The elastic constant C12, elastic constant C44 and formation energy of the 11 crystals of space group P-6m2 that contain tungsten in the following table are calculated values, obtained with MACE-MPA-0 as implemented in MACE.

```
crystal,C12 (GPa),C44 (GPa),formation energy (eV/atom)
Co6WMo,153.71,109,-0.063
HfW4C5,251.44,144,-0.131
TaWSb2,103.39,129,0.420
TiCo4W,151.44,57,-0.146
Cr3WN4,190.64,120,-0.429
W2Mo3N5,337.72,186,-0.347
Co6RuW,160.27,108,0.041
TiWSi2,112.35,98,-0.220
HfTaWC,267.99,21,-0.245
W4MoN5,392.05,190,-0.294
Fe3W3Sn2,134.63,29,0.304
```

There is a general tendency for the formation energy to be lower in crystals whose elastic constant C12 is higher. The tendency does not hold for every pair. Co6RuW has the higher elastic constant C12 (160.27 GPa against 112.35 GPa for TiWSi2), yet its formation energy of 0.041 eV/atom is higher than that of TiWSi2, at -0.220 eV/atom. The comparison of HfTaWC with Cr3WN4 yields an exception too, because the elastic constant C12 of HfTaWC is higher (267.99 GPa against 190.64 GPa) and yet its formation energy is higher, -0.245 eV/atom as opposed to -0.429 eV/atom for Cr3WN4. The formation energy ranges from -0.429 eV/atom for Cr3WN4 up to 0.420 eV/atom for TaWSb2.